Crystals of space group I4/mmm that contain fluorine: net spin moment per atom and band gap

Calculated values of net spin moment per atom and band gap for 7 crystals of space group I4/mmm that contain fluorine follow. Method: PBE. Program: VASP.

| crystal | net moment per atom (μB) | band gap (eV) |
|---|---|---|
| Li3Co4O4F3 | 0.84 | 0.00 |
| K2NiF4 | 0.00 | 1.69 |
| RbK2Mn2F7 | 0.83 | 1.59 |
| NbCrF6 | 0.38 | 0.28 |
| K2NaMnF6 | 0.40 | 0.53 |
| Sr2Fe2S2OF2 | 0.87 | 0.00 |
| K2MgCrF6 | 0.40 | 1.15 |

Where the band gap is larger, the net spin moment per atom is mostly smaller. The tendency fails for RbK2Mn2F7 compared with NbCrF6: band gap 1.59 eV against 0.28 eV, yet net spin moment per atom 0.83 μB against 0.38 μB, so its net spin moment per atom is larger despite its larger band gap. Of the crystals, 4 contain potassium. Their mean band gap is 1.24 eV, against 0.09 eV for the rest.

Band gaps from PBE usually fall short of measured values.